**Minimum direct gaps of crystals that contain antimony**

For 10 crystals that contain antimony, the minimum direct gaps were calculated with SCAN in GPAW 26.7.0. The results are listed in the table below. All calculations used structures previously relaxed with PBEsol. Unlike the calculated properties, the mean atomic mass requires nothing beyond the formula.

| crystal | structure | minimum direct gap (eV) | mean atomic mass (u) |
|---|---|---|---|
| BSb | zinc blende | 2.745 | 66.3 |
| CaMg2Sb2 | P-3m1 | 1.852 | 66.4 |
| Al3SbAs2 | I-4m2 | 1.523 | 58.8 |
| Mg3Sb2 | P-3m1 | 1.489 | 63.3 |
| LuNiSb | half-Heusler | 1.346 | 118.5 |
| Al2SbAs | P-4m2 | 0.991 | 62.7 |
| Al2GaInSbAs3 | Amm2 | 0.777 | 73.1 |
| AlGaSbAs | R3m | 0.734 | 73.3 |
| Ga4SbP3 | P-43m | 0.681 | 61.7 |
| Al4Sb3As | P3m1 | 0.598 | 68.5 |

The table shows no clear relation between minimum direct gap and mean atomic mass. The minimum direct gap is largest for BSb (2.745 eV) and smallest for Al4Sb3As (0.598 eV).